Formation energy, volume per atom and lattice parameter c of crystals of the NiAs type

For 11 crystals of the NiAs type, we calculated the formation energy, volume per atom and lattice parameter c with PET-OMAD-S as implemented in UPET 0.3.1.

```json
[
  {"crystal": "BaS", "formation energy (eV/atom)": -2.01, "volume per atom (Å³)": 32.01, "c (Å)": 7.69},
  {"crystal": "VN", "formation energy (eV/atom)": -1.30, "volume per atom (Å³)": 8.40, "c (Å)": 5.26},
  {"crystal": "TiSe", "formation energy (eV/atom)": -1.20, "volume per atom (Å³)": 16.48, "c (Å)": 6.76},
  {"crystal": "PbS", "formation energy (eV/atom)": -0.50, "volume per atom (Å³)": 26.07, "c (Å)": 7.24},
  {"crystal": "OsSi", "formation energy (eV/atom)": -0.04, "volume per atom (Å³)": 14.38, "c (Å)": 5.82},
  {"crystal": "GaN", "formation energy (eV/atom)": -0.04, "volume per atom (Å³)": 9.64, "c (Å)": 5.04},
  {"crystal": "GaP", "formation energy (eV/atom)": -0.03, "volume per atom (Å³)": 16.73, "c (Å)": 6.09},
  {"crystal": "GaAs", "formation energy (eV/atom)": -0.02, "volume per atom (Å³)": 18.98, "c (Å)": 6.28},
  {"crystal": "BeTe", "formation energy (eV/atom)": 0.06, "volume per atom (Å³)": 18.73, "c (Å)": 5.93},
  {"crystal": "CuBi", "formation energy (eV/atom)": 0.09, "volume per atom (Å³)": 20.72, "c (Å)": 5.08},
  {"crystal": "SiPb", "formation energy (eV/atom)": 0.54, "volume per atom (Å³)": 24.71, "c (Å)": 7.21}
]
```

The lattice parameter c is largest for BaS and smallest for GaN. There is a tendency for the lattice parameter c to be larger where the volume per atom is larger. A departure from this pattern appears for CuBi and TiSe. The volume per atom is larger for CuBi (20.72 Å³) than for TiSe (16.48 Å³), yet the lattice parameter c is smaller for CuBi (5.08 Å) than for TiSe (6.76 Å). The series GaN 5.04 Å, GaP 6.09 Å, GaAs 6.28 Å replaces one element by the next one down its group. The lattice parameter c rises with each replacement.